Here are 8 crystals of four elements, each with its effective hole mass and minimum direct gap. The numbers come from calculations with vdW-DF3-opt2, run in Quantum ESPRESSO 7.5.

<table>
<tr><th>crystal</th><th>hole mass (mₑ)</th><th>minimum direct gap (eV)</th></tr>
<tr><td>H4CN2O (P2_12_12)</td><td>2.9</td><td>5.2</td></tr>
<tr><td>Mg4ZnCdO6 (P-3m1)</td><td>1.2</td><td>2.2</td></tr>
<tr><td>Li2CdSnS4 (I-42m)</td><td>0.6</td><td>1.7</td></tr>
<tr><td>H4C9N2O (C2/m)</td><td>1.8</td><td>1.4</td></tr>
<tr><td>Mg4ZnSnO6 (P-3m1)</td><td>1.8</td><td>1.2</td></tr>
<tr><td>Mg4ZnHgO6 (P-3m1)</td><td>1.2</td><td>1.1</td></tr>
<tr><td>Zn2AlAgSe4 (I-42m)</td><td>0.3</td><td>1.0</td></tr>
<tr><td>ZnSiSbP (I2_12_12_1)</td><td>0.2</td><td>0.4</td></tr>
</table>

In most cases, the crystals with the larger minimum direct gap also show the larger effective hole mass. The tendency does not hold for Mg4ZnCdO6 and H4C9N2O. Of the two, Mg4ZnCdO6 has the larger minimum direct gap, at 2.2 eV compared with 1.4 eV. But its effective hole mass of 1.2 mₑ is smaller than the 1.8 mₑ of H4C9N2O.